# Calculated mean nearest-neighbour distance and density of states near the Fermi level for sheets that contain tellurium

The table below lists the mean nearest-neighbour distance and density of states near the Fermi level of 8 sheets that contain tellurium, all calculated with PBE+D3(BJ) in VASP.

| crystal | form | mean nearest-neighbour distance (Å) | DOS within 0.2 eV of the Fermi level (states/eV per atom) |
|---|---|---|---|
| VWTeS3 | single layer | 2.423 | 0.597 |
| Pt2TeS | parallel, S over Te | 2.469 | 0.533 |
| ZrTiTe2N | 3 layers | 2.476 | 0.409 |
| VTeSe | 3 layers | 2.544 | 0.564 |
| TaTeS | turned 180°, S over S | 2.577 | 0.735 |
| TiTeSe | parallel, Se over Ti | 2.610 | 0.438 |
| ScNbPTe2 | single layer | 2.659 | 0.677 |
| In2Te3 | 2 layers | 2.936 | 0.339 |

The mean nearest-neighbour distance ranges from 2.423 Å for VWTeS3 up to 2.936 Å for In2Te3. Knowing the mean nearest-neighbour distance of a crystal in this table does not tell us much about its density of states near the Fermi level.